# Results for films that contain cobalt: mean nearest-neighbour distance and surface energy

For 9 films that contain cobalt, the table shows mean nearest-neighbour distance and surface energy. These are results of PET-OMat-S calculations run in UPET 0.3.1.

```
crystal             crystal structure    film  mean nearest-neighbour distance (Å)  surface energy (J/m²)
TiCo(110)                   CsCl type   4.1 Å                                2.383                  1.714
FeCo2Ge(110)                  Heusler   4.1 Å                                2.402                  1.641
Fe3Co3NiPd2(10-10)               P31m   3.8 Å                                2.409                  1.934
NbCo6Ge6(10-11)                P6/mmm  11.2 Å                                2.422                  1.425
AlCoCu(110)                      I4mm   8.0 Å                                2.424                  1.744
Al2CoPt2(010)                    Imm2   7.4 Å                                2.458                  1.660
TaCo3(0001)                      R-3m   4.2 Å                                2.471                  2.365
FeCo2Pt3(010)                    C2/m   3.8 Å                                2.509                  2.115
CoNiW2(110)                      Pmmm   8.7 Å                                2.554                  2.508
```

The surface energy and the mean nearest-neighbour distance broadly rise together in this table. TiCo(110) and NbCo6Ge6(10-11) are an exception. The surface energy of TiCo(110), 1.714 J/m², exceeds that of NbCo6Ge6(10-11), 1.425 J/m², yet the mean nearest-neighbour distance of TiCo(110) is smaller: 2.383 Å against 2.422 Å.